# Gap between filled and empty levels and maximum atomic spin moment for a set of point defects in crystals that contain oxygen

Calculated with HSE06 in the unnamed code, the gap between filled and empty levels and maximum atomic spin moment of 7 point defects in crystals that contain oxygen are summarized in the following table.

```
crystal	crystal structure	defect	gap between filled and empty levels (eV)	max. spin moment of an atom (μB)
AuPO4	C2/c	Sn-doped, cell of 36 atoms	2.35	0.5
BaNiO2	Cmcm	6.25% Al	0.13	0.6
GeO2	P3_121	Ni-doped, cell of 27 atoms	1.57	2.2
ZrO2	P4_2/nmc	Ru-doped, cell of 48 atoms	2.42	1.3
MgWO4	P2/c	25% Cu	3.13	0.8
Ta2O5	C2/c	25% Ir	1.12	1.0
LiLa2FeO6	R-3	8.33% S	1.50	2.8
```

Within this set, the gap between filled and empty levels shows no evident dependence on the maximum atomic spin moment. Of all entries, LiLa2FeO6 with 8.33% S has the largest maximum atomic spin moment (2.8 μB) and Sn-doped AuPO4 the smallest (0.5 μB).